Computed band gap and mean nearest-neighbour distance for crystals that contain potassium

You'll find 9 crystals that contain potassium listed below together with their band gap and mean nearest-neighbour distance, each calculated with PBE using SIESTA.

| crystal | band gap (eV) | mean nearest-neighbour distance (Å) |
|---|---|---|
| K2GaAuI6 (P4/mmm) | 0.00 | 3.11 |
| KNbO3 (R3m) | 2.19 | 2.08 |
| KNbH3 (cubic perovskite) | 0.00 | 2.16 |
| K2AuAs (Cmcm) | 1.06 | 2.97 |
| K3Bi2 (C2/c) | 0.00 | 3.43 |
| K2SiO3 (Cmc2_1) | 3.87 | 1.99 |
| KCdCO3F (P-6m2) | 1.85 | 1.79 |
| CsKTl2F6 (F-43m) | 1.81 | 2.51 |
| KNiF3 (P4/mmm) | 0.74 | 2.21 |

The mean nearest-neighbour distance is largest for K3Bi2, at 3.43 Å, and smallest for KCdCO3F, at 1.79 Å. If you compare two crystals, the one with the larger mean nearest-neighbour distance usually has the smaller band gap. The trend breaks down for K2AuAs and KNbH3. Although K2AuAs has the larger mean nearest-neighbour distance of the two (2.97 Å and 2.16 Å), its band gap is larger than that of KNbH3 (1.06 eV and 0.00 eV).